# Calculated band gaps for crystals of three elements

For 6 crystals of three elements, band gaps were computed using PBE in VASP 6.6.1, and the results are collected below. Structures used here were first relaxed at the r2SCAN+D3(BJ) level. The mean atomic mass is not a calculated result. It follows directly from the formula.

```
crystal	structure	band gap (eV)	mean atomic mass (u)
B5SbN6	P3m1	0.00	21.7
VBiC2	P6_3mc	0.20	71.0
AlB5N6	P3m1	0.00	13.8
ScB5N6	P3m1	0.00	15.3
TaBiC2	P6_3mc	0.87	103.5
NbBiC2	P6_3mc	0.43	81.5
```

A higher mean atomic mass tends to come with a larger band gap in this set. Series with one element replaced by the next heavier one in its group: VBiC2 0.20 eV, NbBiC2 0.43 eV, TaBiC2 0.87 eV. The band gap increases at each step. Splitting the table, the 3 crystals that contain boron give a mean band gap of 0.00 eV, and the remaining ones 0.50 eV.